Films that contain selenium, calculated band gap, electron affinity and ionisation energy

We ran WC calculations in SIESTA for 14 films that contain selenium. The table shows the resulting band gap, electron affinity and ionisation energy. All calculations start from structures relaxed with PBE.

| crystal | crystal structure | film | band gap (eV) | electron affinity (eV) | ionisation energy (eV) |
|---|---|---|---|---|---|
| Y2Si2SeO6(110) | – | 11 Å, Se at the surface | 3.9 | 2.52 | 6.405 |
| SiSe2(110) | I-42d | 10.6 Å | 2.0 | 4.14 | 6.113 |
| Mg3HgSeS3(11-20) | P3m1 | 4.1 Å | 2.7 | 3.21 | 5.932 |
| Zn5Te3Se2(11-20) | R3m | 4.3 Å | 2.7 | 2.86 | 5.596 |
| MgCd2Te2Se(11-20) | P3m1 | 9.1 Å | 1.8 | 3.80 | 5.589 |
| InCuSeS(11-20) | P3m1 | 6.0 Å | 0.5 | 4.63 | 5.113 |
| Cd3Hg2Te4Se(100) | I-4m2 | 7.0 Å | 1.2 | 3.90 | 5.089 |
| AgSnTeSe(11-20) | R3m | 8.4 Å | 0.2 | 4.85 | 5.085 |
| PdSeS(100) | Pca2_1 | 11.7 Å | 0.5 | 4.59 | 5.036 |
| Pb3SeS2(100) | Imm2 | 4.3 Å | 1.7 | 3.16 | 4.881 |
| K2Au2GeSe4(001) | Fddd | 11.8 Å | 1.5 | 3.24 | 4.743 |
| PbSe(110) | rock salt | 8.8 Å | 1.1 | 3.48 | 4.620 |
| Sn2Pb3SeS4(11-20) | R3m | 6.4 Å | 0.5 | 3.81 | 4.359 |
| BaPbSeS(11-20) | R3m | 6.8 Å | 1.2 | 2.57 | 3.751 |

Of all entries, Y2Si2SeO6(110) has the largest band gap, 3.9 eV. AgSnTeSe(11-20) has the smallest one, 0.2 eV. Where the band gap is larger, the electron affinity is usually smaller. An example against the trend: SiSe2(110) has a band gap of 2.0 eV, BaPbSeS(11-20) one of 1.2 eV. The electron affinity of SiSe2(110) is 4.14 eV, which is larger than 2.57 eV for BaPbSeS(11-20).